Table of effective electron mass, effective hole mass, band gap and density for crystals that contain boron

The table lists the effective electron mass, effective hole mass, band gap and density of 15 crystals that contain boron, calculated with PBE in VASP 6.6.1.

\begin{tabular}{lrrrrr}
\hline
crystal & structure & electron mass (mₑ) & hole mass (mₑ) & band gap (eV) & density (g/cm³) \\
\hline
LuB3O6 & C2 & 0.607 & 2.5 & 5.2 & 4.05 \\
YScB2O6 & R-3 & 1.811 & 1.6 & 4.5 & 3.74 \\
SiPbB2O6 & R-3 & 1.447 & 1.6 & 4.4 & 5.47 \\
BPS4 & I-4 & 2.706 & 0.6 & 2.4 & 2.40 \\
ScAl2BN4 & P3m1 & 0.801 & 1.0 & 2.4 & 3.28 \\
ZrHgB2O6 & R-3 & 0.841 & 1.1 & 2.3 & 5.79 \\
Ga2InBN4 & Pm & 0.195 & 0.4 & 1.2 & 6.05 \\
Al2In3BN6 & P31m & 0.138 & 0.4 & 0.8 & 5.55 \\
BPC2 & P222\_1 & 0.406 & 0.3 & 0.8 & 3.27 \\
Al2InB3N6 & P3m1 & 0.817 & 0.9 & 0.7 & 4.35 \\
B4SbAs2P & Pmm2 & 0.302 & 0.3 & 0.7 & 4.99 \\
Ga2InB3N6 & P3m1 & 0.453 & 1.0 & 0.5 & 5.46 \\
B2PN & P-4m2 & 0.289 & 0.3 & 0.5 & 3.15 \\
Al2GaBP4 & Cm & 0.558 & 0.5 & 0.4 & 2.94 \\
Al3GaB2As4P2 & Cm & 0.277 & 0.3 & 0.3 & 3.87 \\
\hline
\end{tabular}

A larger effective hole mass mostly goes with a larger effective electron mass in this table. Compare LuB3O6 with BPS4. The effective hole mass of LuB3O6 is larger (2.5 mₑ against 0.6 mₑ), while its effective electron mass is smaller (0.607 mₑ against 2.706 mₑ). Of all the crystals listed, BPS4 has the largest effective electron mass (2.706 mₑ) and Al2In3BN6 the smallest (0.138 mₑ).